UPET 0.3.1 was used with PET-MAD-S 1.6 to calculate Poisson's ratio, transverse speed of sound and density. The calculations cover 16 crystals that contain tantalum. The table below gives the results. Unlike the other values, the mean atomic mass requires no calculation. The formula determines it.

```
crystal     structure  Poisson's ratio  mean atomic mass (u)  transverse speed of sound (km/s)  density (g/cm³)
Ti3TaAl2N2       P3m1           0.1901                    51                             4.273            6.336
TaNb5N6            Cm           0.2046                    61                             4.808            9.251
TiTa2NbC4        P2/m           0.2261                    69                             3.954           10.484
TaNbTe8          P422           0.2271                   129                             1.644            7.083
TaCu3As2I2       Cmm2           0.2339                    97                             1.703            6.341
TaNbMoP3         Amm2           0.2341                    77                             3.688            8.348
TaNbN2             C2           0.2375                    75                             3.967           10.925
TaNbC2           P2/m           0.2630                    74                             3.451           11.027
Ta4MoC5          R-3m           0.2740                    88                             3.243           13.343
TaWMo4           Cmme           0.2761                   125                             2.750           12.844
Ta2I             C2/m           0.2799                   163                             2.142           12.622
Ta4CN            P312           0.2877                   125                             2.864           15.313
TaW2N3            R32           0.2948                    98                             3.063           15.793
TiTaVWC2           Pm           0.3048                    81                             3.128           10.851
TiTaMo2          P2/m           0.3474                   105                             2.260           10.667
TaNb        CsCl type           0.3993                   137                             1.445           12.491
```

Of all crystals in the table, TaNb has the highest Poisson's ratio, with 0.3993. Ti3TaAl2N2 has the lowest, with 0.1901. Sorting by Poisson's ratio gives a rough picture of the density. Crystals with a higher Poisson's ratio mostly also have a higher density. Compare TiTaMo2 with Ta4MoC5. The Poisson's ratio is 0.3474 for TiTaMo2 and 0.2740 for Ta4MoC5, so it is higher for TiTaMo2. The density is 10.667 g/cm³ for TiTaMo2 and 13.343 g/cm³ for Ta4MoC5, which is lower for TiTaMo2. For TaCu3As2I2 the Poisson's ratio is 0.2339, and for TaNbN2 it is 0.2375. These are close. The density is 6.341 g/cm³ and 10.925 g/cm³, which is a clear difference.